## Point defects in crystals that contain gallium: defect formation energy, maximum gap near the Fermi level and maximum atomic spin moment

Ran 15 point defects in crystals that contain gallium in SIESTA 5.4.2 with PBE. The table lists the resulting defect formation energy, maximum gap near the Fermi level and maximum atomic spin moment.

<table>
<tr><th>crystal</th><th>crystal structure</th><th>defect</th><th>defect formation energy (eV)</th><th>max. gap near the Fermi level (eV)</th><th>max. spin moment of an atom (μB)</th></tr>
<tr><td>Al3Ga2InN6</td><td>P3m1</td><td>Al interstitial, cell of 49 atoms</td><td>5.882</td><td>0.59</td><td>0.126</td></tr>
<tr><td>Al5GaN6</td><td>Cm</td><td>N vacancy (site 3 of 6), cell of 35 atoms</td><td>6.266</td><td>2.51</td><td>0.169</td></tr>
<tr><td>GaP</td><td>zinc blende</td><td>H interstitial, cell of 33 atoms</td><td>2.024</td><td>1.06</td><td>0.242</td></tr>
<tr><td>AlGa5N6</td><td>P31m</td><td>Al interstitial, cell of 37 atoms</td><td>7.052</td><td>1.03</td><td>0.288</td></tr>
<tr><td>GaBO3</td><td>R-3c</td><td>Ga vacancy, cell of 39 atoms</td><td>9.583</td><td>3.82</td><td>0.310</td></tr>
<tr><td>GaAgO2</td><td>P6_3/mmc</td><td>Ga vacancy, cell of 31 atoms</td><td>8.106</td><td>0.38</td><td>0.394</td></tr>
<tr><td>MgGa2O4</td><td>spinel</td><td>Ga vacancy, cell of 27 atoms</td><td>8.961</td><td>2.41</td><td>0.466</td></tr>
<tr><td>GaInN2</td><td>P3m1</td><td>N interstitial, cell of 37 atoms</td><td>3.028</td><td>0.32</td><td>0.488</td></tr>
<tr><td>GaInO3</td><td>R-3</td><td>Ga vacancy, cell of 39 atoms</td><td>9.229</td><td>1.12</td><td>0.497</td></tr>
<tr><td>Al3GaO6</td><td>R3</td><td>Ga vacancy, cell of 39 atoms</td><td>8.388</td><td>4.18</td><td>0.506</td></tr>
<tr><td>Al2GaN3</td><td>Cm</td><td>Ga vacancy (site 2 of 2), cell of 35 atoms</td><td>7.046</td><td>2.29</td><td>0.555</td></tr>
<tr><td>AlGaIn2N4</td><td>Pm</td><td>Al vacancy, cell of 31 atoms</td><td>8.849</td><td>0.45</td><td>0.674</td></tr>
<tr><td>AlGaInN3</td><td>Pmm2</td><td>Ga vacancy, cell of 23 atoms</td><td>6.959</td><td>0.32</td><td>0.714</td></tr>
<tr><td>Ga2O3</td><td>C2/m</td><td>Ga vacancy (4-fold site), cell of 29 atoms</td><td>8.754</td><td>1.66</td><td>0.802</td></tr>
<tr><td>MnGa2Se4</td><td>I-42m</td><td>H interstitial, cell of 29 atoms</td><td>0.623</td><td>0.68</td><td>4.508</td></tr>
</table>

In this table, maximum atomic spin moment does not track maximum gap near the Fermi level in any visible way. Maximum atomic spin moment runs from 0.126 μB for the Al interstitial in Al3Ga2InN6 up to 4.508 μB for the H interstitial in MnGa2Se4. All defects here are neutral. Energies refer to exchange of atoms with the pure elements.